### Substitution energy, change in volume per atom and distance to the site's neighbours for a set of lanthanum-doped crystals

The data cover 13 lanthanum-doped crystals. For each one the table gives the substitution energy, change in volume per atom and distance to the site's neighbours. We calculated them with MACE-MPA-0, using MACE.

\begin{tabular}{lrrrrr}
\hline
crystal & crystal structure & defect & substitution energy (eV) & change in volume (\%) & mean distance to neighbours (Å) \\
\hline
YOs2 & P6\_3/mmc & La-doped, cell of 36 atoms & 0.85 & 0.6 & 3.215 \\
Ba2NbRuO6 & Fm-3m & La-doped, cell of 40 atoms & -1.00 & -0.6 & 2.805 \\
AcN & wurtzite & La-doped, cell of 36 atoms & -0.45 & -1.2 & 2.468 \\
NbN & WC type & La-doped, cell of 36 atoms & 2.51 & 2.5 & 2.392 \\
Sr2ZrTiO6 & I4/m & La-doped, cell of 30 atoms & -1.02 & 0.0 & 2.835 \\
Ba3P & P6\_3/mcm & La-doped, cell of 24 atoms & 0.19 & -3.6 & 2.767 \\
BaScGeH & P-6m2 & La-doped, cell of 32 atoms & -0.49 & -2.8 & 2.526 \\
YAl2 & cubic Laves & La-doped, cell of 24 atoms & 0.23 & 1.6 & 3.340 \\
Ba2SrTi3O9 & Amm2 & La-doped, cell of 30 atoms & -1.64 & -2.0 & 2.779 \\
ZrO2 & I4\_1/amd & La-doped, cell of 54 atoms & 1.28 & 2.2 & 2.346 \\
W & bcc & La-doped, cell of 32 atoms & 4.20 & 2.2 & 2.842 \\
CaH2 & Pnma & La-doped, cell of 24 atoms & 0.27 & 2.8 & 2.422 \\
ThSbTe & P4/nmm & La-doped, cell of 24 atoms & -0.84 & 0.5 & 3.333 \\
\hline
\end{tabular}

Sorting by substitution energy roughly sorts by change in volume per atom too. Crystals with a higher substitution energy mostly have a larger change in volume per atom. Compare La-doped Ba3P and La-doped Sr2ZrTiO6. La-doped Ba3P has the higher substitution energy, 0.19 eV against -1.02 eV. But its change in volume per atom is smaller, -3.6 % against 0.0 %.

La-doped W and La-doped CaH2 are another exception. La-doped W has the higher substitution energy (4.20 eV against 0.27 eV), but its change in volume per atom is smaller: 2.2 % against 2.8 %. The 4 crystals that contain barium have a mean substitution energy of -0.73 eV. The others have a mean of 0.78 eV.

Each defect is neutral. The reference for added or removed atoms is the pure element.